Listed are 12 films with (010) faces that contain ruthenium together with their surface energy and density of states near the Fermi level. The values were calculated in Quantum ESPRESSO 7.5 with PBEsol.

```json
[
  {"crystal": "HfTiRuN3(010)", "crystal structure": "Imm2", "film": "6.2 Å", "surface energy (J/m²)": 1.326, "DOS within 0.2 eV of the Fermi level (states/eV per atom)": 0.15},
  {"crystal": "RuWO5(010)", "crystal structure": "Amm2", "film": "7.8 Å", "surface energy (J/m²)": 0.760, "DOS within 0.2 eV of the Fermi level (states/eV per atom)": 0.21},
  {"crystal": "RuGeO4(010)", "crystal structure": "Cmmm", "film": "12.7 Å", "surface energy (J/m²)": 1.401, "DOS within 0.2 eV of the Fermi level (states/eV per atom)": 0.52},
  {"crystal": "TiRuO4(010)", "crystal structure": "Cmmm", "film": "9.9 Å", "surface energy (J/m²)": 0.747, "DOS within 0.2 eV of the Fermi level (states/eV per atom)": 0.53},
  {"crystal": "RuWO4(010)", "crystal structure": "Cmmm", "film": "6.8 Å", "surface energy (J/m²)": 1.222, "DOS within 0.2 eV of the Fermi level (states/eV per atom)": 0.55},
  {"crystal": "NbRuO4(010)", "crystal structure": "Cmmm", "film": "9.9 Å", "surface energy (J/m²)": 0.832, "DOS within 0.2 eV of the Fermi level (states/eV per atom)": 0.72},
  {"crystal": "Al3CoRhRu(010)", "crystal structure": "Amm2", "film": "6.2 Å", "surface energy (J/m²)": 2.496, "DOS within 0.2 eV of the Fermi level (states/eV per atom)": 0.79},
  {"crystal": "CuRuBC(010)", "crystal structure": "Amm2", "film": "3.5 Å", "surface energy (J/m²)": 1.976, "DOS within 0.2 eV of the Fermi level (states/eV per atom)": 0.79},
  {"crystal": "AlRu3(010)", "crystal structure": "Immm", "film": "4.3 Å", "surface energy (J/m²)": 2.130, "DOS within 0.2 eV of the Fermi level (states/eV per atom)": 1.10},
  {"crystal": "PtRu5(010)", "crystal structure": "Pmmn", "film": "12.9 Å", "surface energy (J/m²)": 3.353, "DOS within 0.2 eV of the Fermi level (states/eV per atom)": 1.22},
  {"crystal": "NiCuRu(010)", "crystal structure": "Imm2", "film": "9.0 Å", "surface energy (J/m²)": 2.449, "DOS within 0.2 eV of the Fermi level (states/eV per atom)": 1.37},
  {"crystal": "CoIr2Ru(010)", "crystal structure": "Cm", "film": "4.0 Å", "surface energy (J/m²)": 3.319, "DOS within 0.2 eV of the Fermi level (states/eV per atom)": 1.60}
]
```

The surface energy and the density of states near the Fermi level tend to increase together: where the surface energy is higher, the density of states near the Fermi level is mostly higher too. The tendency does not hold for HfTiRuN3(010) and TiRuO4(010). With a surface energy of 1.326 J/m², HfTiRuN3(010) exceeds TiRuO4(010) (0.747 J/m²) in this respect, but its density of states near the Fermi level of 0.15 states/eV per atom is lower than that of TiRuO4(010), which is 0.53 states/eV per atom.